The data set covers 13 crystals that contain iridium. Their net spin moment per atom and degree of spin polarisation near the Fermi level are computed values, from PBE calculations run in VASP 6.6.1. Before these calculations, all geometries had been optimised using PBEsol.

```
crystal             net moment per atom (μB)  degree of spin polarisation (%)
CoIr2Ru3 (P-3m1)                       0.210                                8
Fe2CoPt2Ir3 (Pmm2)                     0.949                                9
CoRhIr2 (C2/m)                         0.468                                9
CoIr (P-3m1)                           0.814                               12
Al4Co2NiIr (Pmmm)                      0.088                               14
Co2RhIr (R-3m)                         0.897                               14
CrIr3Si4 (R3)                          0.077                               17
Co2NiIr (P3m1)                         1.069                               19
KMnIrAs2 (I-4m2)                       0.386                               20
Sr2IrS2O2 (I4/mmm)                     0.124                               33
Co7Ir (P-6m2)                          1.432                               35
Ni2Cu2Ir (I4/mmm)                      0.219                               48
AlCo2Ir (Immm)                         0.857                               55
```

At 55 %, the degree of spin polarisation near the Fermi level of AlCo2Ir is the highest in the table, whereas that of CoIr2Ru3, at 8 %, is the lowest. Within this table, net spin moment per atom and degree of spin polarisation near the Fermi level show no clear relationship.